# Densities of states near the Fermi level in a set of crystals that contain aluminium

The following table holds calculated values. It gives the densities of states near the Fermi level for 12 crystals that contain aluminium. The calculations used PBE in Elk. All structures had already been relaxed with PBEsol. This is a different method from the one used for the values. Mean atomic mass comes directly from the formula. The calculations do not produce it.

| crystal | mean atomic mass (u) | DOS within 0.2 eV of the Fermi level (states/eV per atom) |
|---|---|---|
| AlPd2Ir2As (P4mm) | 117 | 0.54 |
| BaAl2In2 (Imm2) | 84 | 0.27 |
| Al5RuW2 (P4/mmm) | 75 | 0.56 |
| TaAl3 (I4/mmm) | 65 | 0.15 |
| BaAl4 (I4/mmm) | 49 | 0.26 |
| NbAl2 (I4/mmm) | 49 | 0.73 |
| YAl2 (cubic Laves) | 48 | 0.59 |
| AlGaAsN (P3m1) | 46 | 0.13 |
| ZnAl (Cmmm) | 46 | 0.37 |
| NbAl3 (I4/mmm) | 43 | 0.13 |
| ScAl2 (cubic Laves) | 33 | 0.60 |
| Cr2AlB2 (Cmmm) | 31 | 0.47 |

Sorting these crystals by mean atomic mass gives no clear pattern in the density of states near the Fermi level.